# Computed formation energy, density and volume per atom in crystals that contain antimony

For 9 crystals that contain antimony, we collect here the formation energy, density and volume per atom as obtained from PET-OMat-S calculations carried out in UPET. The column for mean atomic mass is derived from the chemical formula rather than from the calculations.

```
crystal,structure,formation energy (eV/atom),density (g/cm³),volume per atom (Å³),mean atomic mass (u)
CoSbS,Pmn2_1,-0.3563,6.8,17.2,71
AlGaIn2Sb2As2,Pm,-0.1837,5.0,29.9,90
GeBiSbSe4,I-4m2,-0.1830,6.2,27.4,103
Ga2Sb2Te4SeS,Imm2,-0.0851,6.0,27.6,100
SbTe4,P4/mcc,0.0452,6.2,34.1,126
Ni4Sn2BiSb,I4/mmm,0.1029,9.0,18.6,100
AlInBSb3,Cc,0.1590,5.2,27.6,86
B2SbAs,R3m,0.2558,5.6,16.2,55
Li2BSb,Heusler,0.3954,4.0,15.0,37
```

Crystals with a larger volume per atom tend to have a higher mean atomic mass as well. Among the departures from this tendency is AlGaIn2Sb2As2. Its volume per atom of 29.9 Å³ exceeds the 27.4 Å³ of GeBiSbSe4, whereas its mean atomic mass (90 u) is lower than the 103 u found for GeBiSbSe4. For the 3 entries that contain boron, the mean volume per atom comes to 19.6 Å³. The other entries average 25.8 Å³. At one end of the range stands SbTe4, with a volume per atom of 34.1 Å³, and at the other Li2BSb, with 15.0 Å³.